Table: work function and mean nearest-neighbour distance of films with (001) faces

The 14 films with (001) faces in the following table were each treated with PBEsol in GPAW, and the table shows the calculated work function and mean nearest-neighbour distance.

```
crystal,crystal structure,film,work function (eV),mean nearest-neighbour distance (Å)
Ni3B2P(001),–,"9 Å, P at the surface",4.8,2.001
Ti2NbN3(001),I4/mmm,12.8 Å,3.2,2.078
Hf2NbC3(001),–,"14 Å, Nb at the surface",3.8,2.194
NiSeS(001),P2_1/c,11.4 Å,4.9,2.271
NiCu2(001),I4/mmm,5.3 Å,4.8,2.455
TiCuRu(001),–,"9 Å, Ru at the surface",4.6,2.492
ZrNi(001),Cmcm,6.0 Å,3.9,2.546
Al2Cu(001),P2/m,19.6 Å,4.3,2.610
TiGe2(001),–,"11 Å, Ti at the surface",4.1,2.613
MoGe2(001),I4/mmm,16.4 Å,4.4,2.659
ZrAs2(001),Pnma,18.0 Å,4.3,2.668
Ir(001),fcc,15.3 Å,5.7,2.671
Te11Se(001),C2,17.7 Å,4.8,2.865
ScBi(001),rock salt,14.9 Å,4.2,2.927
```

The largest work function here is that of Ir(001), 5.7 eV, and the smallest is found for Ti2NbN3(001), 3.2 eV. The work function and the mean nearest-neighbour distance do not appear to be related in any clear way for these crystals. Of the crystals in the table, 3 contain titanium. Their mean work function is 4.0 eV, whereas that of the rest is 4.5 eV.